### Crystals that contain strontium and their birefringence and minimum optical phonon frequency

Below you will find 12 crystals that contain strontium. Their birefringence and minimum optical phonon frequency were computed with r2SCAN in the unnamed plane-wave code.

```
crystal             birefringence, extraordinary less ordinary index  min. optical phonon at Γ (cm⁻¹)
SrBiAsO6 (P312)                                                -0.32                              111
SrHfO3 (R-3c)                                                  -0.03                              -32
Sr2TaAlO6 (Fm-3m)                                               0.00                               47
SrTiO3 (R-3)                                                   -0.20                              135
SrF2 (P-62m)                                                   -0.01                               64
KSrCO3F (P-6m2)                                                -0.11                               65
Sr2ScBiO6 (R-3)                                                -0.02                              -34
SrHfO3 (R-3)                                                   -0.09                              116
SrLi2SnS4 (I-42m)                                              -0.03                              100
Sr2LaNbO6 (Fm-3m)                                               0.00                             -209
SrCu2O2 (I4_1/amd)                                             -0.07                               57
Sr2NbInO6 (Fm-3m)                                               0.00                             -169
```

Crystals with a higher minimum optical phonon frequency tend to have a lower birefringence, though not in every case. Not every pair follows this. For SrF2 the minimum optical phonon frequency is 64 cm⁻¹ and the birefringence is -0.01. For SrHfO3 (R-3c) they are -32 cm⁻¹ and -0.03. So the higher minimum optical phonon frequency here comes with the higher birefringence.

Phonon frequencies below zero in this table are imaginary frequencies written with a minus sign. Any such frequency means the structure cannot be stable in this form.